Crystals with the fluorite structure, calculated minimum direct gap, lattice parameter a, formation energy and density

Listed here are 8 crystals with the fluorite structure and their minimum direct gap, lattice parameter a, formation energy and density, each value calculated by the unnamed code with PBEsol.

\begin{tabular}{lrrrr}
\hline
crystal & minimum direct gap (eV) & a (Å) & formation energy (eV/atom) & density (g/cm³) \\
\hline
HfO2 & 3.7 & 5.04 & -3.494 & 10.9 \\
ThO2 & 4.5 & 5.56 & -3.969 & 10.2 \\
RuO2 & 1.1 & 4.77 & -0.942 & 8.1 \\
CdF2 & 3.4 & 5.38 & -2.171 & 6.4 \\
ZrO2 & 3.8 & 5.06 & -3.476 & 6.3 \\
PbCl2 & 3.9 & 6.93 & -1.198 & 5.6 \\
TiO2 & 1.8 & 4.78 & -2.881 & 4.9 \\
SrCl2 & 5.3 & 6.91 & -2.578 & 3.2 \\
\hline
\end{tabular}

SrCl2 has the largest minimum direct gap at 5.3 eV. RuO2 has the smallest minimum direct gap at 1.1 eV. Lattice parameter a tends to be larger where minimum direct gap is larger. HfO2 and CdF2 go against this: HfO2 has the larger minimum direct gap (3.7 eV against 3.4 eV) but the smaller lattice parameter a (5.04 Å against 5.38 Å). Minimum direct gap is not monotonic down the group (TiO2 1.8 eV, ZrO2 3.8 eV, HfO2 3.7 eV).